For 13 crystals of four elements we collect here the effective electron mass, effective hole mass and minimum direct gap, obtained from calculations with LDA in SIESTA 5.4.2.

| crystal | structure | electron mass (mₑ) | hole mass (mₑ) | minimum direct gap (eV) |
|---|---|---|---|---|
| ZnCd3Te3Se | R3m | 0.1 | 0.148 | 0.420 |
| GeBiSbSe4 | R3m | 0.1 | 0.246 | 0.415 |
| Al3SbAsP | P3m1 | 0.3 | 0.247 | 0.721 |
| Al2Ga2InP5 | Imm2 | 0.3 | 0.258 | 1.387 |
| Cs2AgBiBr6 | Fm-3m | 0.3 | 0.318 | 2.204 |
| K2Zn3TeN2 | P6/mmm | 0.2 | 0.565 | 0.843 |
| Rb2Zn3TeN2 | P6/mmm | 0.2 | 0.601 | 0.834 |
| Cs2Zn3TeN2 | P6/mmm | 0.2 | 0.660 | 0.802 |
| Sc2AlInN4 | P3m1 | 0.3 | 0.664 | 1.964 |
| ZrHfPb2O6 | R3m | 0.3 | 0.716 | 2.837 |
| Rb3TaNb2O9 | Cm | 0.5 | 1.758 | 2.192 |
| HfSi2SnO8 | I-4m2 | 0.4 | 2.022 | 2.757 |
| BaHfAl2O6 | P4/mmm | 0.5 | 2.071 | 2.491 |

There is a general tendency for the effective hole mass to be larger where the minimum direct gap is larger. The tendency breaks down for Al2Ga2InP5 and Cs2Zn3TeN2: Al2Ga2InP5 has the larger minimum direct gap of the two (1.387 eV against 0.802 eV), yet its effective hole mass (0.258 mₑ) is smaller than that of Cs2Zn3TeN2 (0.660 mₑ).